All 7 films that contain cobalt in the table were run with rSCAN in GPAW 26.7.0, and the columns give maximum atomic spin moment and density of states near the Fermi level. For the structures themselves, a prior relaxation with PBEsol was used.

```
crystal       crystal structure                    film  max. spin moment of an atom (μB)  DOS within 0.2 eV of the Fermi level (states/eV per atom)
MnGaCo2(110)            Heusler                   4.0 Å                              3.55                                                       0.89
MnCo3(001)                    –  8 Å, Mn at the surface                              3.48                                                       1.00
Fe2CoPt(110)               Pmmm                   6.3 Å                              3.17                                                       0.65
FeCo3(001)                    –  8 Å, Fe at the surface                              2.96                                                       0.77
Co3Cu(001)                    –  8 Å, Cu at the surface                              1.95                                                       0.87
BeCo(110)             CsCl type                   7.3 Å                              1.46                                                       0.75
Co3Se4(001)                C2/m                  10.6 Å                              1.35                                                       0.56
```

MnCo3(001) has the highest density of states near the Fermi level here (1.00 states/eV per atom), and Co3Se4(001) the lowest (0.56 states/eV per atom). Crystals with a higher density of states near the Fermi level mostly have a larger maximum atomic spin moment as well, though not in every case. Co3Cu(001) goes against this: its density of states near the Fermi level is higher than that of Fe2CoPt(110) (0.87 states/eV per atom against 0.65 states/eV per atom), yet its maximum atomic spin moment is smaller, 1.95 μB against 3.17 μB.